Calculated formation energy, lattice parameter a, lattice parameter b and density of states near the Fermi level of crystals of space group Fmm2 that contain silicon

Listed: formation energy, lattice parameter a, lattice parameter b and density of states near the Fermi level of 9 crystals of space group Fmm2 that contain silicon. All values were calculated with r2SCAN+SOC in the unnamed code.

```
crystal,formation energy (eV/atom),a (Å),b (Å),DOS within 0.2 eV of the Fermi level (states/eV per atom)
V3MoSi2,-0.44,4.862,8.1678,1.0
V3WSi2,-0.40,4.841,8.1795,0.9
Ti3MoSi2,-0.67,4.953,8.4323,0.7
Ta3WSi2,-0.49,5.034,8.5977,0.6
Zr3WSi2,-0.62,5.213,8.8641,0.6
ZrTa3Si2,-0.64,5.108,8.9291,0.6
ZrHfTa2Si2,-0.71,5.151,9.1176,0.5
HfTa3Si2,-0.65,5.081,8.8905,0.5
Ta3NbSi2,-0.63,5.060,8.7350,0.5
```

Crystals with a larger lattice parameter a mostly have a larger lattice parameter b as well. Zr3WSi2 and ZrTa3Si2 run against this. Zr3WSi2 has the larger lattice parameter a (5.213 Å against 5.108 Å), but its lattice parameter b, 8.8641 Å, is smaller than the 8.9291 Å of ZrTa3Si2. The 3 crystals that contain zirconium have a mean lattice parameter a of 5.157 Å, the others one of 4.972 Å. Of all entries, the lattice parameter a is largest for Zr3WSi2, at 5.213 Å, and smallest for V3WSi2, at 4.841 Å.